The values in the table are computed ones: the mean nearest-neighbour distance and surface energy of 21 films with (001) faces that contain iron, from PET-OMat-S runs in UPET.

| crystal | crystal structure | film | mean nearest-neighbour distance (Å) | surface energy (J/m²) |
|---|---|---|---|---|
| Sr2FeO4(001) | I4/mmm | 12.4 Å | 2.12 | 0.5 |
| FeSe2(001) | Pa-3 | 5.7 Å | 2.34 | 0.8 |
| FeP4(001) | C2/c | 13.7 Å | 2.19 | 0.8 |
| FeSb2(001) | Pnnm | 8.3 Å | 2.51 | 0.9 |
| FeAsS(001) | P2_1/c | 7.9 Å | 2.20 | 1.0 |
| FeS2(001) | Pnnm | 5.1 Å | 2.11 | 1.2 |
| FeGe(001) | P2_13 | 7.0 Å | 2.39 | 1.2 |
| MnFe2CoNi2(001) | P2/m | 6.1 Å | 2.44 | 1.9 |
| FeNi(001) | Pmma | 8.6 Å | 2.45 | 2.1 |
| FeCo5(001) | P2/m | 18.1 Å | 2.46 | 2.1 |
| FeSi(001) | P2_13 | 11.1 Å | 2.29 | 2.2 |
| FeNi2(001) | I4/mmm | 5.3 Å | 2.47 | 2.3 |
| Fe(001) | fcc | 3.6 Å | 2.44 | 2.4 |
| Fe2MoB4(001) | Immm | 18.9 Å | 1.94 | 2.4 |
| MnFe2(001) | Fmmm | 18.1 Å | 2.43 | 2.5 |
| FeCo4Ni4(001) | I4/mmm | 6.9 Å | 2.44 | 2.5 |
| Fe4Ni(001) | I4/mmm | 7.1 Å | 2.45 | 2.6 |
| FeCo4(001) | C2/m | 15.8 Å | 2.43 | 2.6 |
| Fe2Co2Ni(001) | C2/m | 5.5 Å | 2.44 | 2.6 |
| FeB(001) | Cmcm | 8.8 Å | 1.94 | 3.0 |
| Fe4B3(001) | C2/c | 11.2 Å | 1.94 | 3.4 |

The highest surface energy belongs to Fe4B3(001) (3.4 J/m²), the lowest surface energy to Sr2FeO4(001) (0.5 J/m²). In this table the surface energy and the mean nearest-neighbour distance show no clear relation to each other. Of the crystals in the table, 3 contain boron. Their mean surface energy is 2.9 J/m², while the others have a mean of 1.8 J/m².